Computed effective electron mass, minimum direct gap and effective hole mass for crystals that contain tin

Calculated values of the effective electron mass, minimum direct gap and effective hole mass for 11 crystals that contain tin are summarized below. The calculations used LDA as implemented in SIESTA. All structures used here were relaxed beforehand with r2SCAN+rVV10.

| crystal | structure | electron mass (mₑ) | minimum direct gap (eV) | hole mass (mₑ) |
|---|---|---|---|---|
| SnBiSbTe4 | R-3m | 0.121 | 0.4 | 0.144 |
| Sn8TeSe7 | Cm | 0.207 | 0.9 | 0.394 |
| MgSnS2 | P4/nmm | 0.574 | 0.9 | 1.069 |
| Sn8TeS7 | Cm | 0.294 | 1.0 | 1.401 |
| PtSnS4 | C2/m | 0.424 | 1.2 | 0.519 |
| Si3SnO6 | R3 | 1.249 | 1.7 | 0.491 |
| MgSnO2 | P4/nmm | 0.579 | 1.7 | 1.072 |
| SnPb3O6 | R3 | 0.793 | 2.0 | 1.156 |
| NbSn2BiO6 | R3 | 1.176 | 2.4 | 0.599 |
| HfSnO3 | R-3 | 0.966 | 3.1 | 0.540 |
| Ge3SnO6 | R3 | 1.181 | 3.1 | 0.934 |

Crystals with a larger effective electron mass tend to have a larger minimum direct gap as well, although the trend is not strict. Compared with HfSnO3, Si3SnO6 has a larger effective electron mass (1.249 mₑ versus 0.966 mₑ) but a minimum direct gap that is smaller (1.7 eV versus 3.1 eV), contrary to the general tendency. The 6 crystals that contain oxygen have a mean minimum direct gap of 2.3 eV, the others one of 0.9 eV.